Calculations with r2SCAN+D3(BJ)-ATM in the unnamed code were made for 7 sheets that contain oxygen, and the energy above the bulk, layer spacing and band gap obtained from them are listed below.

\begin{tabular}{lrrrr}
\hline
crystal & form & energy above the bulk (J/m²) & layer spacing (Å) & band gap (eV) \\
\hline
ZnSn3O4 & 2 layers & 0.37 & 4.83 & 1.374 \\
ZnH2O2 & 4 layers & 0.57 & 4.56 & 3.003 \\
MgZnH4O4 & 2 layers & 0.57 & 4.60 & 3.203 \\
Sn2O3 & 2 layers & 0.30 & 6.68 & 2.026 \\
NbBr2O & 2 layers & 0.20 & 6.82 & 1.123 \\
CdMoTeO6 & 2 layers & 0.48 & 9.05 & 3.491 \\
CuSnO2 & 2 layers & 0.27 & 4.54 & 0.000 \\
\hline
\end{tabular}

As a tendency, the energy above the bulk increased along with the band gap across the table. One exception was CdMoTeO6: its band gap was larger than that of ZnH2O2 (3.491 eV against 3.003 eV), yet its energy above the bulk, 0.48 J/m², was lower than the 0.57 J/m² of ZnH2O2. For the 3 crystals that contain tin, the mean band gap was 1.133 eV. For the rest of the table it was 2.705 eV. Of all the crystals listed, CdMoTeO6 had the largest band gap and CuSnO2 the smallest.